The following table contains calculated work function and surface energy for 16 films with (100) faces. All calculations used PBEsol and were run in GPAW with local orbitals.

<table>
<tr><th>crystal</th><th>crystal structure</th><th>film</th><th>work function (eV)</th><th>surface energy (J/m²)</th></tr>
<tr><td>CoIrGe2(100)</td><td>P2_1</td><td>14.2 Å</td><td>4.7</td><td>1.91</td></tr>
<tr><td>RuP2(100)</td><td>Pnnm</td><td>7.7 Å</td><td>5.0</td><td>2.79</td></tr>
<tr><td>MgSc2Ga2(100)</td><td>P4/mbm</td><td>10.9 Å</td><td>3.6</td><td>1.58</td></tr>
<tr><td>KGa2In2(100)</td><td>I4/mmm</td><td>11.5 Å</td><td>3.6</td><td>0.54</td></tr>
<tr><td>CoB(100)</td><td>Pnma</td><td>7.6 Å</td><td>4.0</td><td>3.90</td></tr>
<tr><td>In2Te5(100)</td><td>I4/m</td><td>4.0 Å</td><td>5.3</td><td>0.40</td></tr>
<tr><td>ZnAl4Cu(100)</td><td>I422</td><td>9.1 Å</td><td>4.2</td><td>1.25</td></tr>
<tr><td>Co2SiGe(100)</td><td>P2_1</td><td>8.9 Å</td><td>4.5</td><td>1.95</td></tr>
<tr><td>MgCuSe2(100)</td><td>Pmn2_1</td><td>6.0 Å</td><td>5.5</td><td>0.56</td></tr>
<tr><td>FeCo(100)</td><td>Cmmm</td><td>8.3 Å</td><td>3.6</td><td>3.57</td></tr>
<tr><td>PtPb4(100)</td><td>P4/nbm</td><td>6.7 Å</td><td>3.6</td><td>0.43</td></tr>
<tr><td>LiSbTe2(100)</td><td>P-42_1m</td><td>3.7 Å</td><td>4.8</td><td>0.45</td></tr>
<tr><td>CaMnSn(100)</td><td>P4/nmm</td><td>8.9 Å</td><td>3.5</td><td>1.02</td></tr>
<tr><td>SbSe3(100)</td><td>P4/mmm</td><td>8.7 Å</td><td>4.5</td><td>0.22</td></tr>
<tr><td>SnSb(100)</td><td>Pmna</td><td>9.0 Å</td><td>4.1</td><td>0.45</td></tr>
<tr><td>Co2W2SeC(100)</td><td>Pmn2_1</td><td>7.6 Å</td><td>4.8</td><td>1.78</td></tr>
</table>

Across the table, the surface energy is highest for CoB(100) (3.90 J/m²) and lowest for SbSe3(100) (0.22 J/m²). The work function and the surface energy do not appear to be correlated in any obvious way for these crystals.